A worked example: distance to the site's neighbours and substitution energy in point defects in crystals that contain selenium

Here we look at 10 point defects in crystals that contain selenium. For each one, the distance to the site's neighbours and substitution energy were computed with PET-OMAD-S, using UPET 0.3.1, and the results are collected in the table.

```
crystal,crystal structure,defect,mean distance to neighbours (Å),substitution energy (eV)
GeSe2,–,"Zr-doped, sheet, cell of 36 atoms",2.66,-2.736
GaInCu2Se4,I-4,"Mg-doped, cell of 32 atoms",2.57,-1.326
TaSeS,–,"Cl-doped, sheet, cell of 36 atoms",2.65,-0.365
HfTiSe4,–,"Zr-doped, sheet, cell of 36 atoms",2.65,-0.042
PbSe2,I4/mcm,"S-doped, cell of 24 atoms",2.25,0.030
Ge4Te2SeS,Pm,"Cl-doped, cell of 32 atoms",3.02,0.057
TlBiSeS,R3m,"Cd-doped, cell of 28 atoms",2.89,0.415
Zn3CdSe4,P-43m,"In-doped, cell of 32 atoms",2.60,0.457
SrPb3Se2S2,R-3m,"K-doped, cell of 32 atoms",3.15,2.038
Zn3Ga2Se6,R3,"B-doped, cell of 33 atoms",2.11,2.053
```

Start by finding the ends of the range. B-doped Zn3Ga2Se6 has the highest substitution energy in the table, 2.053 eV, and Zr-doped GeSe2 has the lowest substitution energy, -2.736 eV. It is worth checking whether substitution energy and distance to the site's neighbours are related. In this table they show no clear connection. For K-doped SrPb3Se2S2, the substitution energy is 2.038 eV and the distance to the site's neighbours is 3.15 Å. For B-doped Zn3Ga2Se6, the substitution energy is 2.053 eV, close to that of K-doped SrPb3Se2S2, but the distance to the site's neighbours is 2.11 Å. The defect energies are for neutral defects, with atoms exchanged with the pure elements.